Calculated with PBE+D3(BJ) in VASP, the maximum shift of a host atom, density of states near the Fermi level and defect formation energy of 10 point defects in crystals that contain sulfur are collected in the table below.

| crystal | crystal structure | defect | max. shift of a host atom (Å) | DOS within 0.4 eV of the Fermi level (states/eV per atom) | defect formation energy (eV) |
|---|---|---|---|---|---|
| PtSeS | P3m1 | S interstitial, cell of 28 atoms | 1.642 | 0.28 | 2.6 |
| PtTeS | P3m1 | Pt vacancy, cell of 26 atoms | 0.458 | 0.36 | 1.9 |
| VMoSe2S2 | P3m1 | V vacancy, cell of 23 atoms | 0.402 | 0.29 | 4.2 |
| ZrSeS | P6_3mc | Se-on-Zr antisite, cell of 24 atoms | 0.205 | 0.23 | 4.7 |
| TaWSe3S | P3m1 | Se-on-W antisite, cell of 24 atoms | 0.179 | 0.50 | 4.6 |
| Mo3SnS8 | P-6m2 | Sn-on-S antisite (site 3 of 4), cell of 36 atoms | 0.136 | 0.25 | 2.9 |
| TaW2MoS8 | P3m1 | S-on-W antisite (site 2 of 2), cell of 36 atoms | 0.103 | 0.24 | 5.4 |
| NbMoS4 | Pmma | Nb vacancy, cell of 23 atoms | 0.090 | 0.57 | 6.7 |
| NbMo2Se3S3 | P3m1 | S vacancy (site 1 of 3), cell of 35 atoms | 0.043 | 0.25 | 3.1 |
| TaMoSe2S2 | R3m | Ta-on-Mo antisite, cell of 24 atoms | 0.030 | 0.46 | -0.5 |

The defect formation energy and the maximum shift of a host atom vary here without an evident connection. The defects are neutral. Their energies refer to atoms exchanged with the pure elements.